**Computed band gaps for crystals that contain silicon**

Calculations with PBE0@PBE, carried out in GPAW, provided the band gaps of the 8 crystals that contain silicon given in the table. Structural relaxation was carried out with r2SCAN before the calculations reported here. The mean atomic mass is not a calculated quantity. It follows directly from the chemical formula.

```
crystal       structure  mean atomic mass (u)  band gap (eV)
SiGe7              P3m1                  67.1          1.300
SiGe              P-3m1                  50.4          1.319
HfSiO4             Pmma                  45.1          6.687
Si7Sn             P-4m2                  39.4          1.393
Ca2Si      antifluorite                  36.1          1.721
ZrSiGe2O8            Pm                  32.7          4.233
Si2GeSnO8          Immm                  31.3          5.264
LiSi2N3          Cmc2_1                  17.5          7.231
```

The mean atomic masses and band gaps in the table are broadly anticorrelated: crystals with a higher mean atomic mass mostly show a smaller band gap. This trend is not followed by HfSiO4 and Ca2Si. For HfSiO4, the mean atomic mass is 45.1 u and the band gap is 6.687 eV, while for Ca2Si they are 36.1 u and 1.721 eV. Thus the mean atomic mass of HfSiO4 is higher, but its band gap is larger. The mean band gap amounts to 5.395 eV for the 3 crystals that contain oxygen and to 2.593 eV for all other crystals in the table.